The table lists band gap and ionisation energy for 10 films with (0001) faces. All values were calculated with LDA in SIESTA 5.4.2.

```json
[
  {"crystal": "Sb(0001)", "crystal structure": "R-3m", "film": "3.7 Å", "band gap (eV)": 0.883, "ionisation energy (eV)": 5.16},
  {"crystal": "MgO(0001)", "crystal structure": "–", "film": "11 Å, Mg at the surface", "band gap (eV)": 3.385, "ionisation energy (eV)": 5.69},
  {"crystal": "In2O3(0001)", "crystal structure": "R-3c", "film": "7.3 Å", "band gap (eV)": 1.747, "ionisation energy (eV)": 7.34},
  {"crystal": "Mg3Zn2O5(0001)", "crystal structure": "–", "film": "11 Å, Zn at the surface", "band gap (eV)": 2.256, "ionisation energy (eV)": 6.21},
  {"crystal": "Rh2O3(0001)", "crystal structure": "R-3c", "film": "7.0 Å", "band gap (eV)": 0.238, "ionisation energy (eV)": 5.03},
  {"crystal": "Na3Bi(0001)", "crystal structure": "P6_3/mmc", "film": "4.8 Å", "band gap (eV)": 0.279, "ionisation energy (eV)": 2.47},
  {"crystal": "Si3N4(0001)", "crystal structure": "P6_3/m", "film": "5.9 Å", "band gap (eV)": 2.267, "ionisation energy (eV)": 6.32},
  {"crystal": "GeO2(0001)", "crystal structure": "P3_121", "film": "9.4 Å", "band gap (eV)": 2.719, "ionisation energy (eV)": 8.24},
  {"crystal": "Na3P(0001)", "crystal structure": "P6_3/mmc", "film": "4.4 Å", "band gap (eV)": 0.677, "ionisation energy (eV)": 2.32},
  {"crystal": "Ge5S4O6(0001)", "crystal structure": "–", "film": "10 Å, S at the surface", "band gap (eV)": 1.283, "ionisation energy (eV)": 5.52}
]
```

Band gap and ionisation energy tend to rise together. Where the band gap is larger, the ionisation energy is mostly higher. An example that breaks the trend is MgO(0001), whose band gap of 3.385 eV is larger than the 1.747 eV of In2O3(0001), but whose ionisation energy of 5.69 eV is lower than the 7.34 eV of In2O3(0001). Split the table by whether the crystals contain oxygen. The 6 that do have a mean ionisation energy of 6.34 eV. The others average 4.07 eV.